## Crystals of space group Pmm2 and their band gap and density

The table below lists the band gap and density of 11 crystals of space group Pmm2. All values were calculated with TPSS in VASP.

```
crystal     band gap (eV)  density (g/cm³)
BaSrHfTiO6           2.54              6.7
BaSrZrTiO6           2.49              5.6
BaSn2PbO6            1.13              8.0
MgCdSnO3             0.79              4.7
AlInSbAs             0.24              4.8
BaPbPI               0.19              4.2
GeSiC2               0.00              4.4
SiGe2Sn              0.00              4.7
In4AsN3              0.00              6.4
VWC2                 0.00             10.9
TaMoN2               0.00             12.0
```

Separating the 4 crystals that contain oxygen from the others gave a mean band gap of 1.74 eV for the former and 0.06 eV for the latter. No clear relation between the density and the band gap was evident in this table.